### Calculated maximum atomic spin moment and volume per atom of crystals that contain iron

The table below covers 20 crystals that contain iron. For each one it gives the maximum atomic spin moment and volume per atom as I computed them with PBE in VASP.

| crystal | structure | max. spin moment of an atom (μB) | volume per atom (Å³) |
|---|---|---|---|
| FeCl3 | ReO3 type | 3.6 | 26.80 |
| K6FeBi5 | Pmmn | 2.8 | 42.05 |
| Fe6Co5Ni | Cmmm | 2.8 | 11.49 |
| FeCo2Pt2 | I4/mmm | 2.7 | 13.11 |
| YFeCo3B | P6/mmm | 2.6 | 12.49 |
| Li5Mg7Fe4 | R3m | 2.6 | 17.05 |
| MnFe3Co2 | P-3m1 | 2.6 | 11.47 |
| Sr2LaFeO6 | R-3 | 2.4 | 14.24 |
| LuIn3Fe | P4/mmm | 2.3 | 21.21 |
| KFe2Se3 | Cmcm | 2.3 | 24.86 |
| Y5Fe8Ni2 | I-4 | 2.2 | 16.05 |
| AlFe3Mo3Ge | Pm | 2.2 | 13.93 |
| Nb4FeC3 | P6_3/mmc | 2.0 | 12.64 |
| ScNbFe4 | P-6m2 | 1.8 | 13.60 |
| V3AlFe8 | P3m1 | 1.6 | 11.92 |
| Li2Fe3B2 | Pbam | 1.3 | 9.41 |
| LaFeRhGe4 | Pnma | 0.9 | 17.75 |
| Hf3FeNi6 | P-1 | 0.7 | 13.52 |
| Ta3Fe2Ge | Fd-3m | 0.6 | 14.84 |
| Al7Fe3Ge3 | P6_3/mmc | 0.0 | 14.40 |

For these entries the volume per atom and the maximum atomic spin moment look unrelated, at least without a clear trend one way or the other. Taking only the 4 crystals that contain germanium, the average maximum atomic spin moment is 0.9 μB. The remaining crystals average 2.3 μB. The maximum atomic spin moment ranges from 0.0 μB for Al7Fe3Ge3 up to 3.6 μB for FeCl3. Sr2LaFeO6 and Al7Fe3Ge3 have nearly the same volume per atom (14.24 Å³ and 14.40 Å³), but their maximum atomic spin moment differs clearly: 2.4 μB against 0.0 μB.

Volumes from PBE are usually slightly too large, and the densities slightly too low as a result.